# Sheets that contain sulfur: energy above the bulk and mean nearest-neighbour distance

We run UPET with PET-OMat-S+D3(BJ) on 12 sheets that contain sulfur and report their calculated energy above the bulk and mean nearest-neighbour distance in the table.

| crystal | form | energy above the bulk (J/m²) | mean nearest-neighbour distance (Å) |
|---|---|---|---|
| SnP2S6 | 2 layers | 0.29 | 2.093 |
| Pt3SnS8 | single layer | 0.49 | 2.409 |
| W2MoSeS5 | single layer | 0.51 | 2.418 |
| Mo2TeS3 | single layer | 0.54 | 2.450 |
| GeSnS4 | 2 layers | 0.32 | 2.460 |
| HfPt2Se5S | single layer | 0.49 | 2.510 |
| InS | 4 layers | 0.32 | 2.536 |
| ZrHfSn2S8 | 2 layers | 0.37 | 2.545 |
| Zr2Hf3SeS9 | 2 layers | 0.42 | 2.550 |
| HfSn2Se5S | 2 layers | 0.37 | 2.661 |
| YInSe2S | single layer | 0.35 | 2.707 |
| Sb4Se3S3 | 2 layers | 0.34 | 2.740 |

Sorting by the energy above the bulk leaves the mean nearest-neighbour distance without any clear pattern.